Calculated band gap and effective hole mass of crystals of space group P3m1

The table lists 7 crystals of space group P3m1 with their band gap and effective hole mass. All values were calculated with RPBE in GPAW. We did not relax the structures again. They had been relaxed with PBE before.

| crystal | band gap (eV) | hole mass (mₑ) |
|---|---|---|
| Rb3BiSbCl9 | 2.79 | 1.239 |
| K3BiSbCl9 | 2.70 | 0.956 |
| Sc3Al3Ga2N8 | 2.67 | 0.637 |
| Tl3BiSbCl9 | 2.64 | 0.906 |
| Na3BiSbCl9 | 2.58 | 0.695 |
| Y3Sc2InN6 | 0.60 | 0.445 |
| MgCd2O3 | 0.42 | 0.396 |

- The band gap and the effective hole mass tend to rise together. A larger band gap usually comes with a larger effective hole mass.
- Tl3BiSbCl9 and Sc3Al3Ga2N8 are a counterexample. With 2.67 eV against 2.64 eV, Sc3Al3Ga2N8 has the larger band gap. But its effective hole mass is smaller: 0.637 mₑ, against 0.906 mₑ for Tl3BiSbCl9.
- The band gap is largest for Rb3BiSbCl9 (2.79 eV) and smallest for MgCd2O3 (0.42 eV).
- In the series Na3BiSbCl9 2.58 eV, K3BiSbCl9 2.70 eV, Rb3BiSbCl9 2.79 eV, one element moves down its group. The band gap rises at each step.

Band gaps calculated with RPBE are usually smaller than measured ones.